## Results for crystals of space group P4mm: minimum direct gaps

In GPAW 26.7.0, we ran rSCAN calculations on 8 crystals of space group P4mm. The table holds the resulting minimum direct gaps. Note the two steps: the structures were relaxed with rev-vdW-DF2, and the properties were calculated afterwards with a different method. Keep in mind that the mean atomic mass is given by the formula. It is not an output of the calculations.

```
crystal	mean atomic mass (u)	minimum direct gap (eV)
GeSnSe2	87.32	0.5
Al2TlPC	60.27	1.0
CdSnO2	65.78	1.3
LiSbO2	40.17	2.0
ZnSnO2	54.02	2.2
GeSnO2	55.83	2.2
AlSbO3	39.35	2.3
MgSnO2	43.75	2.4
```

Of all crystals in the table, MgSnO2 has the largest minimum direct gap (2.4 eV), and GeSnSe2 has the smallest minimum direct gap (0.5 eV). As a tendency, a crystal with a larger minimum direct gap has a lower mean atomic mass. ZnSnO2 and LiSbO2 go against this tendency. The minimum direct gap is 2.2 eV for ZnSnO2 and 2.0 eV for LiSbO2, so it is larger for ZnSnO2, but the mean atomic mass of ZnSnO2 is higher: 54.02 u compared with 40.17 u.